**Mean nearest-neighbour distance and density of states near the Fermi level of films with (001) faces that contain silicon**

Table 1 lists the mean nearest-neighbour distance and density of states near the Fermi level of 10 films with (001) faces that contain silicon, calculated at the PBEsol level with GPAW.

| crystal | crystal structure | film | mean nearest-neighbour distance (Å) | DOS within 0.2 eV of the Fermi level (states/eV per atom) |
|---|---|---|---|---|
| SiP2(001) | Pa-3 | 11.4 Å | 2.2238 | 0.10 |
| Si2C(001) | Fd-3m | 6.1 Å | 1.9857 | 0.36 |
| NbW2Si6(001) | Fmmm | 20.5 Å | 2.5898 | 0.40 |
| Si(001) | I4_1/amd | 4.6 Å | 2.4089 | 0.42 |
| ZrSi2(001) | Cmcm | 5.5 Å | 2.5279 | 0.48 |
| TiTa2Si3Ge3(001) | C2 | 13.3 Å | 2.5982 | 0.62 |
| TiNiSi2(001) | Pmmn | 9.7 Å | 2.3551 | 0.67 |
| TiW2Si2Ge(001) | – | 12 Å, Ti at the surface | 2.6050 | 0.72 |
| Ti2SiGe3(001) | P2/c | 6.5 Å | 2.5866 | 0.82 |
| BaSi(001) | Cmcm | 4.1 Å | 2.8144 | 1.14 |

There is a clear tendency for the mean nearest-neighbour distance to be larger in crystals whose density of states near the Fermi level is higher. One departure from this trend involves TiNiSi2(001) and NbW2Si6(001): although the density of states near the Fermi level of TiNiSi2(001) is higher (0.67 states/eV per atom versus 0.40 states/eV per atom), its mean nearest-neighbour distance, 2.3551 Å, is smaller than that of NbW2Si6(001), 2.5898 Å.